### Longitudinal speed of sound, Poisson's ratio, mean nearest-neighbour distance and electronic permittivity across a set of crystals that contain sodium

In the unnamed code, with PBEsol, the longitudinal speed of sound, Poisson's ratio, mean nearest-neighbour distance and electronic permittivity were calculated for 8 crystals that contain sodium, and the table reports the results.

| crystal | longitudinal speed of sound (km/s) | Poisson's ratio | mean nearest-neighbour distance (Å) | electronic relative permittivity |
|---|---|---|---|---|
| KNaAl2Te4 (I422) | 3.056 | 0.256 | 2.84 | 7.269 |
| Na3Y3Se2S4 (P-1) | 4.775 | 0.233 | 2.77 | 5.652 |
| NaAgCl2 (Pmmn) | 3.614 | 0.360 | 2.73 | 3.708 |
| Na3TaSe3S (R3m) | 2.237 | 0.316 | 2.52 | 2.484 |
| NaLi3PbO4 (P-1) | 4.832 | 0.276 | 1.99 | 4.191 |
| NaLi3Nb4O12 (C2) | 5.162 | 0.295 | 1.94 | 4.155 |
| Na5LiC6 (Imm2) | 5.433 | 0.332 | 1.89 | 2.744 |
| Na2H6SeSO10 (P1) | 4.147 | 0.293 | 1.35 | 2.334 |

At 2.84 Å, the mean nearest-neighbour distance of KNaAl2Te4 is the largest in the set. That of Na2H6SeSO10, 1.35 Å, is the smallest. The electronic permittivity and the mean nearest-neighbour distance tend to rise together: crystals with a higher electronic permittivity mostly show a larger mean nearest-neighbour distance. Compare NaLi3PbO4 and NaAgCl2. Although the electronic permittivity of NaLi3PbO4 is higher (4.191 against 3.708), its mean nearest-neighbour distance (1.99 Å) is smaller than the 2.73 Å of NaAgCl2.